This table reports the outward shift of the neighbours and density of states near the Fermi level of 13 silicon vacancies in crystals that contain silicon, calculated with PBE using the unnamed code.

```
crystal      crystal structure                                                           defect  mean outward shift of neighbours (Å)  DOS within 0.4 eV of the Fermi level (states/eV per atom)
Si10SnC                     Cm                      Si vacancy (site 7 of 10), cell of 23 atoms                                 -0.49                                                        0.2
TaSi5C6                   P3m1                       Si vacancy (site 2 of 5), cell of 47 atoms                                  0.22                                                        0.2
CoNi3Si8                  R-3m                       Si vacancy (site 2 of 4), cell of 35 atoms                                  0.05                                                        0.3
NiPdSi2                 Pmn2_1                       Si vacancy (site 2 of 2), cell of 31 atoms                                  0.00                                                        0.3
Ni2Pd2Si3Ge                 Pm                       Si vacancy (site 3 of 3), cell of 31 atoms                                  0.01                                                        0.3
Ni5Pt3Si8                   Pm                       Si vacancy (site 1 of 8), cell of 31 atoms                                  0.03                                                        0.3
WMoSi2Ge2                 Amm2  Si vacancy (next to 3 Ge, 3 Mo, 2 Si and 2 W), cell of 35 atoms                                 -0.02                                                        0.3
MoSi3C4                     Cm                       Si vacancy (site 3 of 6), cell of 31 atoms                                  0.17                                                        0.3
TiCoNiSi6                 P3m1       Si vacancy (next to 3 Co, 1 Ni and 6 Si), cell of 35 atoms                                 -0.01                                                        0.4
Ti3MoSi8                  Imm2       Si vacancy (next to 2 Mo, 4 Si and 2 Ti), cell of 35 atoms                                 -0.02                                                        0.4
Ni2SiGe                   Pmm2                                     Si vacancy, cell of 31 atoms                                 -0.04                                                        0.5
VSi2                    P6_422                                     Si vacancy, cell of 26 atoms                                 -0.03                                                        0.5
BaSc4Si3                P4/mmm                       Si vacancy (5-fold site), cell of 31 atoms                                  0.09                                                        0.8
```

Of all entries, the Si vacancy in Si10SnC has the smallest outward shift of the neighbours at -0.49 Å, whereas the Si vacancy in TaSi5C6 reaches 0.22 Å, the largest outward shift of the neighbours listed. Here the density of states near the Fermi level and the outward shift of the neighbours appear to be largely unrelated.